The table below lists the density and band gap of 10 crystals of space group P4/mmm that contain chlorine, all of which I calculated with PBE in VASP.

| crystal | density (g/cm³) | band gap (eV) |
|---|---|---|
| EuBi2ClO4 | 7.86 | 0.0 |
| Zn2SnPCl3 | 4.07 | 0.0 |
| Rb2AgBiCl6 | 3.45 | 0.0 |
| DyBi2ClO4 | 8.14 | 0.2 |
| DyY2ClO4 | 5.28 | 0.3 |
| Rb2NaBiCl6 | 3.00 | 1.6 |
| RbKCd2Cl6 | 3.19 | 1.8 |
| Cs2CdPbCl6 | 3.92 | 2.0 |
| NaLiICl | 3.06 | 4.2 |
| KNaCl2 | 1.95 | 4.7 |

There is a rough trend in the table. The crystals with a larger band gap usually have a lower density. I noticed at least one case that does not fit. With 0.3 eV, the band gap of DyY2ClO4 is larger than the 0.0 eV of Rb2AgBiCl6, but the density of DyY2ClO4 is higher, at 5.28 g/cm³ against 3.45 g/cm³. For the 3 crystals that contain sodium, I got a mean band gap of 3.5 eV, compared with 0.6 eV for all other crystals in the table.